# Maximum atomic spin moment and maximum gap near the Fermi level computed for copper-doped crystals

Listed below are maximum atomic spin moment and maximum gap near the Fermi level for 11 copper-doped crystals. None of the values is measured, since all come from r2SCAN calculations in VASP 6.6.1.

\begin{tabular}{lrrrr}
\hline
crystal & crystal structure & defect & max. spin moment of an atom (μB) & max. gap near the Fermi level (eV) \\
\hline
KMgF3 & cubic perovskite & Cu-doped, cell of 40 atoms & 0.8 & 5.0 \\
BeF2 & P6\_222 & Cu-doped, cell of 27 atoms & 0.8 & 4.4 \\
HfO2 & Pca2\_1 & Cu-doped, cell of 24 atoms & 0.4 & 4.0 \\
ZrHf3O8 & I-42m & Cu-doped, cell of 24 atoms & 0.4 & 3.7 \\
CsMnF3 & cubic perovskite & Cu-doped, cell of 30 atoms & 4.6 & 3.1 \\
MgH2 & rutile & Cu-doped, cell of 48 atoms & 0.4 & 2.1 \\
Cs2MnTe2 & C2/c & Cu-doped, cell of 30 atoms & 4.3 & 2.0 \\
TiZnO3 & R3c & Cu-doped, cell of 40 atoms & 0.7 & 1.4 \\
Ti2MnNiO6 & R3 & Cu-doped, cell of 40 atoms & 4.4 & 1.0 \\
Na2NiO2 & Immm & Cu-doped, cell of 35 atoms & 0.6 & 1.0 \\
Cd2SnO4 & Pbam & Cu-doped, cell of 28 atoms & 0.6 & 0.8 \\
\hline
\end{tabular}

The mean maximum atomic spin moment is 4.4 μB over the 3 crystals that contain manganese. Over all other crystals it is 0.6 μB. The maximum gap near the Fermi level varies without a clear dependence on the maximum atomic spin moment.